The table below lists the calculated effective electron mass and maximum zone-centre phonon frequency without LO shift of 9 crystals of three elements. All values were obtained with PBEsol in GPAW.

```
crystal	electron mass (mₑ)	max. phonon at Γ, no LO shift (cm⁻¹)
NaGaH4 (P4_2/nmc)	0.42	1846.03
Ba2HF3 (R3m)	1.59	804.34
B2SbP (P-4m2)	0.31	704.32
Mg3HgF8 (Pmmm)	0.69	593.05
LiAgS (Cmcm)	0.35	409.08
AlGa2As3 (P3m1)	0.05	363.26
KZnSb (P6_3mc)	0.05	205.38
Zn5HgTe6 (Cm)	0.07	189.58
Cs5Sr2Sb3 (I4/mmm)	0.21	120.60
```

There is a broad tendency for the maximum zone-centre phonon frequency without LO shift to be higher in crystals whose effective electron mass is larger. An exception is Cs5Sr2Sb3: its effective electron mass is larger than that of AlGa2As3 (0.21 mₑ against 0.05 mₑ), yet its maximum zone-centre phonon frequency without LO shift is lower (120.60 cm⁻¹ against 363.26 cm⁻¹).